**Calculated density, volume per atom and minimum direct gap of crystals of space group P-3m1 that contain bismuth**

The following table gives the calculated density, volume per atom and minimum direct gap of 10 crystals of space group P-3m1 that contain bismuth. The calculations were carried out with LDA in SIESTA. No calculation enters the mean atomic mass, which is fixed by the formula of each crystal.

| crystal | density (g/cm³) | volume per atom (Å³) | minimum direct gap (eV) | mean atomic mass (u) |
|---|---|---|---|---|
| Li2GaBiO4 | 5.5 | 13.5 | 2.274 | 44.57 |
| GaAg2BiO4 | 8.1 | 14.3 | 1.595 | 69.80 |
| GaCu2BiO4 | 7.3 | 13.4 | 1.401 | 58.72 |
| GaAu2BiO4 | 10.8 | 14.1 | 1.044 | 92.08 |
| Ca3Bi2 | 5.5 | 32.7 | 0.468 | 107.64 |
| GeBi4Te7 | 7.9 | 31.5 | 0.345 | 150.15 |
| Pb2Bi2Se5 | 8.2 | 27.7 | 0.214 | 136.36 |
| Sr2CaBi2 | 5.8 | 36.1 | 0.209 | 126.66 |
| GeBi2Sb2Te7 | 7.2 | 31.1 | 0.179 | 135.61 |
| Ge2Bi2Se5 | 7.0 | 25.1 | 0.165 | 106.45 |

Of all entries, the minimum direct gap of Li2GaBiO4 is the largest, with 2.274 eV. The minimum direct gap of Ge2Bi2Se5 is the smallest, with 0.165 eV. The mean atomic mass and the minimum direct gap are broadly related in the opposite sense, a higher mean atomic mass usually going with a smaller minimum direct gap. An exception is provided by GeBi4Te7 and Ge2Bi2Se5. The mean atomic mass is higher for GeBi4Te7, at 150.15 u compared with 106.45 u, yet the minimum direct gap of GeBi4Te7 is larger, at 0.345 eV compared with 0.165 eV. The 4 crystals that contain oxygen have a mean minimum direct gap of 1.579 eV, while the mean for the remaining crystals is 0.263 eV.

It is known that LDA usually underestimates volumes slightly. The densities are correspondingly slightly too high.